Calculated mean nearest-neighbour distance, formation energy and density of crystals of three elements

Calculated values (SevenNet-l3i5, SevenNet 0.13.0) of the mean nearest-neighbour distance, formation energy and density are tabulated for 16 crystals of three elements. The mean atomic mass requires no calculation beyond the formula.

```json
[
  {"crystal": "Y3ScO6", "structure": "R3", "mean nearest-neighbour distance (Å)": 2.183, "formation energy (eV/atom)": -3.504, "mean atomic mass (u)": 40.8, "density (g/cm³)": 4.80},
  {"crystal": "HfSi3O8", "structure": "R3m", "mean nearest-neighbour distance (Å)": 1.645, "formation energy (eV/atom)": -2.874, "mean atomic mass (u)": 32.6, "density (g/cm³)": 2.70},
  {"crystal": "CaHF", "structure": "P4/nmm", "mean nearest-neighbour distance (Å)": 2.373, "formation energy (eV/atom)": -2.220, "mean atomic mass (u)": 20.0, "density (g/cm³)": 2.42},
  {"crystal": "LiInO2", "structure": "I4_1/amd", "mean nearest-neighbour distance (Å)": 2.195, "formation energy (eV/atom)": -1.721, "mean atomic mass (u)": 38.4, "density (g/cm³)": 5.60},
  {"crystal": "Sc3InN4", "structure": "R-3m", "mean nearest-neighbour distance (Å)": 2.276, "formation energy (eV/atom)": -1.391, "mean atomic mass (u)": 38.2, "density (g/cm³)": 5.33},
  {"crystal": "Sc6RhTe2", "structure": "P-62m", "mean nearest-neighbour distance (Å)": 2.883, "formation energy (eV/atom)": -0.821, "mean atomic mass (u)": 69.8, "density (g/cm³)": 5.21},
  {"crystal": "Nb2VB6", "structure": "R-3m", "mean nearest-neighbour distance (Å)": 1.972, "formation energy (eV/atom)": -0.683, "mean atomic mass (u)": 33.5, "density (g/cm³)": 6.21},
  {"crystal": "AlNi4Si", "structure": "P-6m2", "mean nearest-neighbour distance (Å)": 2.343, "formation energy (eV/atom)": -0.527, "mean atomic mass (u)": 48.3, "density (g/cm³)": 7.15},
  {"crystal": "Ga4GeS8", "structure": "C2/m", "mean nearest-neighbour distance (Å)": 2.307, "formation energy (eV/atom)": -0.468, "mean atomic mass (u)": 46.8, "density (g/cm³)": 3.30},
  {"crystal": "Sc2ZnPb", "structure": "P4/mmm", "mean nearest-neighbour distance (Å)": 2.981, "formation energy (eV/atom)": -0.378, "mean atomic mass (u)": 90.6, "density (g/cm³)": 6.96},
  {"crystal": "GdCuPb", "structure": "P6_3/mmc", "mean nearest-neighbour distance (Å)": 2.880, "formation energy (eV/atom)": -0.375, "mean atomic mass (u)": 142.7, "density (g/cm³)": 10.13},
  {"crystal": "NaFeAs", "structure": "P4/nmm", "mean nearest-neighbour distance (Å)": 2.564, "formation energy (eV/atom)": -0.316, "mean atomic mass (u)": 51.3, "density (g/cm³)": 4.79},
  {"crystal": "Cu2IBr", "structure": "Pmc2_1", "mean nearest-neighbour distance (Å)": 2.533, "formation energy (eV/atom)": -0.268, "mean atomic mass (u)": 83.5, "density (g/cm³)": 5.39},
  {"crystal": "CoNiGe4", "structure": "R-3m", "mean nearest-neighbour distance (Å)": 2.429, "formation energy (eV/atom)": -0.203, "mean atomic mass (u)": 68.0, "density (g/cm³)": 7.55},
  {"crystal": "WSi2C3", "structure": "Imm2", "mean nearest-neighbour distance (Å)": 1.908, "formation energy (eV/atom)": 0.173, "mean atomic mass (u)": 46.0, "density (g/cm³)": 6.77},
  {"crystal": "Si4Ge3C", "structure": "P3m1", "mean nearest-neighbour distance (Å)": 2.219, "formation energy (eV/atom)": 0.257, "mean atomic mass (u)": 42.8, "density (g/cm³)": 3.76}
]
```

A tendency is seen for the mean nearest-neighbour distance to be larger in crystals whose mean atomic mass is higher. WSi2C3 and CaHF run against this. WSi2C3 has the higher mean atomic mass (46.0 u against 20.0 u), but its mean nearest-neighbour distance, 1.908 Å, is smaller than the 2.373 Å of CaHF. The largest mean nearest-neighbour distance in the table is found for Sc2ZnPb (2.981 Å), the smallest for HfSi3O8 (1.645 Å).